The table below lists the formation energy, density and volume per atom of 11 crystals of 5 elements, which I calculated with MACE-MPA-0 in MACE 0.3.16. The column with the mean atomic mass needs no calculation, since the formula already fixes it.

```
crystal        structure  mean atomic mass (u)  formation energy (eV/atom)  density (g/cm³)  volume per atom (Å³)
KScTaAlO6           P4mm                  38.8                     −2.8945            5.422                  11.9
AlGaIn2As2N2          Pm                  63.0                     −0.2260            5.516                  19.0
In4Tl4IBr4Cl3       I4mm                 114.4                     −0.8782            5.554                  34.2
Ba2SrTi2SnO9        Cmmm                  48.0                     −2.9308            6.003                  13.3
Ba3ZrTiSnO9         Amm2                  54.3                     −2.9729            6.259                  14.4
NaLaHfTiO6         F-43m                  48.4                     −3.2431            6.281                  12.8
LaTiTaNbO8            P2                  49.1                     −3.0933            6.307                  12.9
HfZnGeSnO6            R3                  53.1                     −2.0665            6.957                  12.7
LaCu2BiSe2O2        P4mm                  83.1                     −1.3856            7.605                  18.1
Zr2AlIn2CdNi4       Amm2                  78.6                     −0.2830            7.741                  16.9
LaDyRu6B3C         P-6m2                  79.4                     −0.3641            9.793                  13.5
```

At one end of the range in volume per atom stands In4Tl4IBr4Cl3 with 34.2 Å³, at the other KScTaAlO6 with 11.9 Å³. Where the volume per atom is larger, the mean atomic mass is mostly higher as well. Not every pair fits. For Ba2SrTi2SnO9 and HfZnGeSnO6 the volume per atom is 13.3 Å³ and 12.7 Å³, the mean atomic mass 48.0 u and 53.1 u, so Ba2SrTi2SnO9 has the lower mean atomic mass in spite of its larger volume per atom.